Below are 8 crystals of two elements with their basal-plane thermal expansion coefficient at 300 K and effective electron mass, as calculated in VASP with PBEsol.

<table>
<tr><th>crystal</th><th>structure</th><th>basal-plane thermal expansion coefficient at 300 K (×10⁻⁶/K)</th><th>electron mass (mₑ)</th></tr>
<tr><td>SiC</td><td>P-6m2</td><td>2</td><td>0.38</td></tr>
<tr><td>SiC</td><td>wurtzite</td><td>2</td><td>0.35</td></tr>
<tr><td>Si3Ge</td><td>R3m</td><td>3</td><td>0.27</td></tr>
<tr><td>BeO</td><td>wurtzite</td><td>5</td><td>0.59</td></tr>
<tr><td>GaP</td><td>wurtzite</td><td>5</td><td>0.18</td></tr>
<tr><td>ZnS</td><td>wurtzite</td><td>7</td><td>0.17</td></tr>
<tr><td>HfO2</td><td>P4_2/nmc</td><td>9</td><td>0.85</td></tr>
<tr><td>Li3P</td><td>P6_3/mmc</td><td>24</td><td>0.29</td></tr>
</table>

For these crystals, knowing the basal-plane thermal expansion coefficient at 300 K tells you little about the effective electron mass.